**Calculated maximum atomic spin moment and density of states near the Fermi level of films with (0001) faces**

Below are maximum atomic spin moment and density of states near the Fermi level of 12 films with (0001) faces, all computed with PBEsol in FLEUR MaX-R8.1. Before these calculations, each structure was relaxed with PBE.

```
crystal,crystal structure,film,max. spin moment of an atom (μB),DOS within 0.2 eV of the Fermi level (states/eV per atom)
PdPtRh(0001),–,"14 Å, Pt at the surface",0.000,2.03
Ni(0001),hcp,16.3 Å,0.717,2.07
NiPtRh(0001),–,"14 Å, Ni at the surface",0.883,2.01
NiPdRh(0001),–,"14 Å, Ni at the surface",0.898,2.04
Co5Ag2(0001),–,"14 Å, Ag at the surface",1.668,0.77
Al2Co3(0001),–,"10 Å, Al at the surface",1.691,0.88
Co3Cu2(0001),–,"10 Å, Cu at the surface",1.702,0.85
Co3Ir(0001),P6_3/mmc,8.2 Å,1.754,1.35
Co(0001),hcp,6.0 Å,1.798,1.21
FeCo2(0001),P-3m1,6.2 Å,2.534,1.14
FeCoPt(0001),–,"12 Å, Pt at the surface",2.730,0.76
FeCoPd(0001),–,"12 Å, Pd at the surface",2.731,0.84
```

Maximum atomic spin moment ranges from 0.000 μB for PdPtRh(0001) to 2.731 μB for FeCoPd(0001). Crystals with a higher density of states near the Fermi level mostly have a smaller maximum atomic spin moment. Co(0001) and Co5Ag2(0001) break the pattern. The density of states near the Fermi level of Co(0001) is higher (1.21 states/eV per atom against 0.77 states/eV per atom), but its maximum atomic spin moment is larger (1.798 μB against 1.668 μB). Co3Ir(0001) likewise runs against the trend. Its density of states near the Fermi level of 1.35 states/eV per atom is higher than the 0.88 states/eV per atom of Al2Co3(0001), while its maximum atomic spin moment of 1.754 μB is larger than the 1.691 μB of Al2Co3(0001).